Table of mean nearest-neighbour distance and surface energy for films that contain tellurium

The table covers 11 films that contain tellurium. Their mean nearest-neighbour distance and surface energy were not measured but calculated, using SevenNet-0 as implemented in SevenNet.

```
crystal            crystal structure    film  mean nearest-neighbour distance (Å)  surface energy (J/m²)
BeTe(11-20)                 wurtzite  16.0 Å                               2.4219                   0.39
ReTeS(001)                     F-43m   5.1 Å                               2.4829                   0.26
ZnCuTe2(11-20)                  P3m1   6.2 Å                               2.5667                   0.21
Sc2TeSe2(100)                  I-4m2   8.2 Å                               2.6277                   0.24
Li2Te(311)              antifluorite  11.8 Å                               2.6732                   0.53
MgZnTe2(11-20)                   R3m   8.8 Å                               2.6772                   0.25
Cd2TeSe(100)                  Pmn2_1   6.7 Å                               2.6798                   0.21
Nb4AlTe8(001)                  F-43m   5.6 Å                               2.7037                   0.12
ZnCd4Te4Se(11-20)                R3m   8.9 Å                               2.7096                   0.16
MgTe(10-10)                 wurtzite   4.0 Å                               2.7665                   0.24
SrCaTeS(11-20)                   R3m   6.6 Å                               2.9093                   0.61
```

Knowing the mean nearest-neighbour distance of a crystal here gave no clear indication of its surface energy. The surface energy was highest for SrCaTeS(11-20) and lowest for Nb4AlTe8(001), with values of 0.61 J/m² and 0.12 J/m².